Computed band gaps across crystals that contain arsenic

We calculate band gaps for 10 crystals that contain arsenic with PBEsol, using Elk, and list them below. All structures were relaxed with HSE06 before these calculations. Unlike the other values, the mean atomic mass follows directly from the formula.

```
crystal    structure  band gap (eV)  mean atomic mass (u)
GaAs     zinc blende          0.333                    72
GaAs        wurtzite          0.368                    72
NaAsSe2          R3m          0.471                    64
LiAsSe2          R3m          0.483                    60
GaBAsP           R3m          0.584                    47
Cu3As      ReO3 type          0.871                    66
B2AsP          P-4m2          0.933                    32
BAs      zinc blende          1.084                    43
MgSiAs2        I-42d          1.117                    51
Al2AsP         P-4m2          1.131                    40
```

As a rule, where the mean atomic mass is higher, the band gap is smaller. Exceptions exist, among them Cu3As and LiAsSe2. The mean atomic mass of Cu3As is higher (66 u versus 60 u), while its band gap is larger (0.871 eV versus 0.483 eV). Of all entries, Al2AsP has the largest band gap, 1.131 eV, and GaAs (zinc blende) the smallest, 0.333 eV.